Here are 7 films with (001) faces that contain chlorine with their band gap and electron affinity. Every value comes from a PBE0@PBE calculation in GPAW 26.7.0. We used structures already relaxed with PBEsol and did not relax them again.

```
crystal	crystal structure	film	band gap (eV)	electron affinity (eV)
KCl(001)	rock salt	15.6 Å	7.051	0.614
RbCl(001)	rock salt	9.8 Å	6.780	0.678
LiAgCl2(001)	–	11 Å, Li at the surface	4.284	2.547
NaAgCl2(001)	–	11 Å, Na at the surface	4.021	2.148
KAgCl2(001)	–	11 Å, K at the surface	3.756	0.778
AgCl(001)	rock salt	5.4 Å	3.590	3.622
Hg2P3Cl(001)	C2/c	11.2 Å	1.115	4.612
```

Looking at electron affinity, the range runs from 0.614 eV for KCl(001) up to 4.612 eV for Hg2P3Cl(001). A larger electron affinity usually comes with a smaller band gap here, with some exceptions. LiAgCl2(001) breaks this: its electron affinity is larger than that of KAgCl2(001), 2.547 eV against 0.778 eV, yet its band gap is larger, 4.284 eV against 3.756 eV.